## A table of volume per atom, minimum optical phonon frequency and maximum zone-centre phonon frequency without LO shift for crystals that contain sulfur

The table lists the volume per atom, minimum optical phonon frequency and maximum zone-centre phonon frequency without LO shift of 8 crystals that contain sulfur, calculated with LDA in SIESTA 5.4.2. The mean atomic mass is listed for reference. It was not computed. It is fixed by the formula.

```
crystal    structure  volume per atom (Å³)  min. optical phonon at Γ (cm⁻¹)  max. phonon at Γ, no LO shift (cm⁻¹)  mean atomic mass (u)
SnPb2S3         Immm                  24.6                             31.3                                217.96                104.88
Pb3SeS2        P-3m1                  26.3                             52.7                                234.85                127.45
InS         P6_3/mmc                  25.2                             24.3                                301.84                 73.44
PtSnSe2S2       P2/m                  21.3                             95.8                                310.09                 89.31
MgPbS2          P3m1                  27.5                             16.7                                335.46                 73.91
WTeS           P-3m1                  20.4                             30.0                                404.71                114.50
ZrWS4          P-6m2                  18.6                             25.0                                417.80                 67.22
FeS           P4/nmm                  15.0                            258.0                                433.16                 43.95
```

A rough rule holds in this set. A higher maximum zone-centre phonon frequency without LO shift tends to come with a smaller volume per atom. Treat it as a tendency only. Here is a case that breaks the rule. MgPbS2 has a maximum zone-centre phonon frequency without LO shift of 335.46 cm⁻¹, SnPb2S3 one of 217.96 cm⁻¹. So the maximum zone-centre phonon frequency without LO shift is higher for MgPbS2. Its volume per atom is 27.5 Å³, though, and that is larger than 24.6 Å³ for SnPb2S3. In this set, MgPbS2 has the largest volume per atom: 27.5 Å³. FeS lies at the other end, with 15.0 Å³.